Results on distance to the site's neighbours and density of states near the Fermi level for tungsten-doped crystals

The table below lists the distance to the site's neighbours and density of states near the Fermi level of 10 tungsten-doped crystals, as calculated with PBEsol in the unnamed code.

```
crystal    crystal structure                                                               defect  mean distance to neighbours (Å)  DOS within 0.4 eV of the Fermi level (states/eV per atom)
Mo3Ge                  Pm-3n                                            W-doped, cell of 32 atoms                             2.85                                                      0.500
TaNbAl6                 Cmmm  W-doped, −0.75% biaxial strain in the (010) plane, cell of 32 atoms                             2.79                                                      0.183
TaNb2Co3              P4/mmm                                            W-doped, cell of 24 atoms                             2.60                                                      1.171
ZrB2                  P6/mmm                                            W-doped, cell of 24 atoms                             2.48                                                      0.177
Cu3BiSe4               I-42m                                            W-doped, cell of 32 atoms                             2.37                                                      0.498
TaVC2                   R-3m                                            W-doped, cell of 28 atoms                             2.17                                                      0.431
Hf2Ti3CN4               R-3m                                            W-doped, cell of 40 atoms                             2.16                                                      0.363
Ti2NbN3               I4/mmm                                            W-doped, cell of 30 atoms                             2.12                                                      0.430
Ti7TaC4                  R3m                                            W-doped, cell of 48 atoms                             2.08                                                      0.587
Ta2NbN3                   P3                                            W-doped, cell of 36 atoms                             2.00                                                      0.155
```

Among all entries, the distance to the site's neighbours is largest for W-doped Mo3Ge, with 2.85 Å, and smallest for W-doped Ta2NbN3, with 2.00 Å. A comparison of distance to the site's neighbours and density of states near the Fermi level across the table reveals no clear trend. For the 3 entries that contain nitrogen, the mean distance to the site's neighbours amounts to 2.09 Å, as against 2.48 Å for the remainder.